Formation energy, Poisson's ratio and shear modulus of crystals of space group I-4m2

The table lists the formation energy, Poisson's ratio and shear modulus of 13 crystals of space group I-4m2, calculated with PET-MAD-S 1.6+D3(BJ) in UPET 0.3.1.

| crystal | formation energy (eV/atom) | Poisson's ratio | shear modulus (GPa) |
|---|---|---|---|
| Au2BrCl | -0.2666 | 0.4394 | 2.51 |
| Ga3In2SbAs4 | -0.3355 | 0.2768 | 30.69 |
| Ga3In2Sb5 | -0.1943 | 0.2783 | 24.38 |
| Si4PbC5 | 0.1265 | 0.2064 | 139.12 |
| Ga8P5N3 | -0.3673 | 0.2618 | 62.65 |
| In5SbAs4 | -0.3240 | 0.3125 | 23.38 |
| MgScSe2I | -1.4582 | 0.3483 | 15.27 |
| Hg7Se2S5 | -0.2581 | 0.4015 | 11.49 |
| In3As2P | -0.3615 | 0.3150 | 25.52 |
| Al3GaIn4Sb8 | -0.1994 | 0.2927 | 22.78 |
| Si4GeC5 | -0.2214 | 0.1712 | 173.15 |
| Zn3Te2Se | -0.6462 | 0.2845 | 26.64 |
| Zn3Te2S | -0.6790 | 0.2858 | 28.26 |

At 0.4394, the Poisson's ratio of Au2BrCl is the highest in the set. Si4GeC5 has the lowest, 0.1712. A higher Poisson's ratio usually goes with a lower shear modulus in this set. In3As2P and Al3GaIn4Sb8 go the other way. In3As2P has the higher Poisson's ratio, 0.3150 against 0.2927, and still its shear modulus is higher, 25.52 GPa against 22.78 GPa. Zn3Te2S also breaks the pattern. It has the higher Poisson's ratio (0.2858 against 0.2783 for Ga3In2Sb5), yet its shear modulus is higher (28.26 GPa against 24.38 GPa).